I calculated the maximum zone-centre phonon frequency without LO shift, elastic constant C44 and elastic constant C12 of 10 crystals of space group R3 with SevenNet-l3i5 in SevenNet and list the results in the table below.

| crystal | max. phonon at Γ, no LO shift (cm⁻¹) | C44 (GPa) | C12 (GPa) |
|---|---|---|---|
| ScAl3O6 | 699.5 | 108 | 162 |
| YGa2InO6 | 605.8 | 60 | 145 |
| Fe2BiSbO6 | 695.5 | 35 | 137 |
| TiIn3O6 | 469.8 | 47 | 126 |
| Li2NbPO6 | 789.0 | 17 | 110 |
| YAlO3 | 640.8 | 58 | 109 |
| Li2NbAsO6 | 717.1 | 16 | 98 |
| GeSb2O6 | 677.4 | 30 | 61 |
| Li2ZnCdF6 | 432.1 | 25 | 42 |
| LiTi2SbS6 | 320.4 | 14 | 40 |

- I observe a tendency for the elastic constant C12 to increase along with the elastic constant C44, with some exceptions.
- An exception is found for YAlO3 and Fe2BiSbO6: the elastic constant C44 of YAlO3 is higher (58 GPa against 35 GPa), yet its elastic constant C12 is lower (109 GPa against 137 GPa).
- Of all entries, ScAl3O6 has the highest elastic constant C12 (162 GPa) and LiTi2SbS6 the lowest (40 GPa).